Calculated degree of spin polarisation near the Fermi level, net spin moment per atom and density of states near the Fermi level of crystals of space group I-4m2

For 10 crystals of space group I-4m2, the table gives the degree of spin polarisation near the Fermi level, net spin moment per atom and density of states near the Fermi level as r2SCAN calculations in VASP 6.6.1 yield them. The crystal structures rest on a relaxation with PBEsol, carried out before the present calculations. The mean atomic mass in the table follows from the formula and not from the calculations.

| crystal | mean atomic mass (u) | degree of spin polarisation (%) | net moment per atom (μB) | DOS within 0.2 eV of the Fermi level (states/eV per atom) |
|---|---|---|---|---|
| GdYSi4 | 59.7 | 0.1 | 1.155 | 0.39 |
| LaGdSi4 | 68.1 | 1.8 | 1.170 | 0.50 |
| GdScSi4 | 52.4 | 2.6 | 1.166 | 0.34 |
| CrWCN | 65.5 | 15.4 | 0.616 | 0.48 |
| LaMnRuSi2 | 70.2 | 28.1 | 0.530 | 0.31 |
| TbCoAgB2 | 69.5 | 32.4 | 1.499 | 0.63 |
| CoNiPt2 | 126.9 | 64.0 | 0.888 | 0.94 |
| ErVO4 | 47.0 | 95.6 | 0.504 | 0.86 |
| ErNbO4 | 54.0 | 100.0 | 0.500 | 0.88 |
| ErTaO4 | 68.7 | 100.0 | 0.500 | 0.88 |

At the top of the range in density of states near the Fermi level stands CoNiPt2 with 0.94 states/eV per atom. At the bottom stands LaMnRuSi2 with 0.31 states/eV per atom. The degree of spin polarisation near the Fermi level and the density of states near the Fermi level mostly rise together in this table. Compare LaMnRuSi2 with LaGdSi4: the degree of spin polarisation near the Fermi level of LaMnRuSi2, 28.1 %, exceeds that of LaGdSi4, 1.8 %, yet the density of states near the Fermi level of LaMnRuSi2, 0.31 states/eV per atom, is lower than the 0.50 states/eV per atom of LaGdSi4. Averaged over the 4 crystals that contain silicon, the density of states near the Fermi level comes to 0.39 states/eV per atom, compared with 0.78 states/eV per atom for the rest.